The table lists the band gap and lattice parameter c of 6 crystals of space group R-3c, calculated with revPBE in SIESTA.

| crystal | band gap (eV) | c (Å) |
|---|---|---|
| LiNbO3 | 2.326 | 13.7957 |
| In2O3 | 0.708 | 14.9235 |
| Ga2O3 | 2.083 | 13.7276 |
| Ti2O3 | 0.000 | 14.0904 |
| LiTaO3 | 3.092 | 13.7850 |
| ScF3 | 5.928 | 14.1774 |

Knowing the band gap of a crystal in this table says little about its lattice parameter c. The largest band gap in the table belongs to ScF3 (5.928 eV), the smallest to Ti2O3 (0.000 eV).